This table collects calculated mean nearest-neighbour distance and formation energy for 11 crystals of space group P-6m2, obtained with PBEsol in the unnamed plane-wave code. The mean atomic mass in the table is not a calculated result but follows directly from the formula.

```
crystal     mean nearest-neighbour distance (Å)  mean atomic mass (u)  formation energy (eV/atom)
Y2MnCrO6                                  1.986                 38.07                     -2.6813
HfNb2VN4                                  2.154                 58.91                     -1.3677
Ga2AgAuO4                                 2.017                 63.54                     -1.2582
Na2LiCuSe2                                2.628                 45.73                     -0.8422
TaWMoP3                                   2.457                 92.28                     -0.7535
W2Mo3N5                                   2.158                 72.56                     -0.4223
K2ZnCdAs2                                 2.861                 67.64                     -0.3856
Eu6InCd                                   3.430                142.37                     -0.2386
TiCo6Mo                                   2.438                 62.18                     -0.2086
MgAg7                                     2.872                 97.42                     -0.0867
TiNbCu2                                   2.693                 66.97                      0.1744
```

TiNbCu2 has the highest formation energy in the table, 0.1744 eV/atom, and Y2MnCrO6 has the lowest, -2.6813 eV/atom. The formation energy and the mean nearest-neighbour distance tend to rise together: a higher formation energy usually goes with a larger mean nearest-neighbour distance. TiNbCu2 goes against this tendency: its formation energy is higher than that of Eu6InCd (0.1744 eV/atom against -0.2386 eV/atom), yet its mean nearest-neighbour distance is smaller (2.693 Å against 3.430 Å). Likewise, W2Mo3N5 has a higher formation energy than Na2LiCuSe2 (-0.4223 eV/atom and -0.8422 eV/atom), while its mean nearest-neighbour distance is smaller, with 2.158 Å compared with 2.628 Å.